Below are surface energy, band gap and electron affinity of 13 films that contain bismuth, calculated with PBEsol using the unnamed plane-wave code.

```json
[
  {"crystal": "Ca4Bi2O(100)", "crystal structure": "I4/mmm", "film": "9.4 Å", "surface energy (J/m²)": 0.863, "band gap (eV)": 0.241, "electron affinity (eV)": 2.8},
  {"crystal": "Ga4CdBi4S(010)", "crystal structure": "R3m", "film": "8.9 Å", "surface energy (J/m²)": 0.347, "band gap (eV)": 0.491, "electron affinity (eV)": 3.9},
  {"crystal": "LaBiO4(001)", "crystal structure": "C2/c", "film": "10.3 Å", "surface energy (J/m²)": 0.955, "band gap (eV)": 0.635, "electron affinity (eV)": 5.2},
  {"crystal": "Ge2BiSbTe5(010)", "crystal structure": "Cm", "film": "6.1 Å", "surface energy (J/m²)": 0.170, "band gap (eV)": 0.670, "electron affinity (eV)": 3.8},
  {"crystal": "BaAgBi(11-20)", "crystal structure": "P6_3/mmc", "film": "4.9 Å", "surface energy (J/m²)": 0.639, "band gap (eV)": 0.782, "electron affinity (eV)": 2.9},
  {"crystal": "Li9Bi2Sb(001)", "crystal structure": "Immm", "film": "14.0 Å", "surface energy (J/m²)": 0.582, "band gap (eV)": 0.782, "electron affinity (eV)": 3.1},
  {"crystal": "MgBi2O6(100)", "crystal structure": "P4_2/mnm", "film": "7.3 Å", "surface energy (J/m²)": 1.030, "band gap (eV)": 0.810, "electron affinity (eV)": 7.0},
  {"crystal": "K2ZnCdBi2(11-20)", "crystal structure": "P-6m2", "film": "4.8 Å", "surface energy (J/m²)": 0.380, "band gap (eV)": 1.017, "electron affinity (eV)": 2.6},
  {"crystal": "Li2NbBiO6(11-20)", "crystal structure": "R-3", "film": "10.4 Å", "surface energy (J/m²)": 1.013, "band gap (eV)": 1.026, "electron affinity (eV)": 6.1},
  {"crystal": "TiAlBi2O6(11-20)", "crystal structure": "R-3", "film": "11.1 Å", "surface energy (J/m²)": 0.534, "band gap (eV)": 1.052, "electron affinity (eV)": 3.7},
  {"crystal": "NaBiS2(11-20)", "crystal structure": "R-3m", "film": "8.1 Å", "surface energy (J/m²)": 0.453, "band gap (eV)": 1.800, "electron affinity (eV)": 3.0},
  {"crystal": "GaBiTeO6(11-20)", "crystal structure": "P312", "film": "5.2 Å", "surface energy (J/m²)": 1.041, "band gap (eV)": 2.143, "electron affinity (eV)": 5.1},
  {"crystal": "BiVO4(101)", "crystal structure": "I4_1/a", "film": "4.7 Å", "surface energy (J/m²)": 0.315, "band gap (eV)": 3.066, "electron affinity (eV)": 3.6}
]
```

There is no clear relation between the electron affinity and the band gap in this table. The band gap ranges from 0.241 eV for Ca4Bi2O(100) to 3.066 eV for BiVO4(101).